For 11 films with (100) faces I give here the surface energy and mean nearest-neighbour distance. The values come from my own calculations with SevenNet-0, run in SevenNet.

```
crystal          crystal structure    film  surface energy (J/m²)  mean nearest-neighbour distance (Å)
Sr2MgSb2(100)               Cmc2_1   4.7 Å                   0.56                                 2.98
TaWMo(100)                    I4mm   7.9 Å                   3.53                                 2.71
SrCu2As2(100)               I4/mmm   8.3 Å                   0.56                                 2.56
CoCu4(100)                    C2/m   3.6 Å                   1.56                                 2.48
TiCo2MoSi2(100)             Pmn2_1   3.6 Å                   2.21                                 2.33
CoNiSiGe(100)                 P2_1   9.2 Å                   0.93                                 2.32
TiMoC(100)                   I-4m2   4.2 Å                   2.05                                 2.04
HfNbO4(100)                P-42_1m   7.2 Å                   0.94                                 1.97
NbAlO4(100)                   C2/m  11.6 Å                   1.28                                 1.88
ScAlO3(100)                   C2/m  12.5 Å                   0.53                                 1.84
TiSiO4(100)                   Cmmm  12.5 Å                   0.59                                 1.79
```

The highest surface energy in the table belongs to TaWMo(100) (3.53 J/m²), the lowest to ScAlO3(100) (0.53 J/m²). Knowing the mean nearest-neighbour distance of a crystal in this table tells little about its surface energy.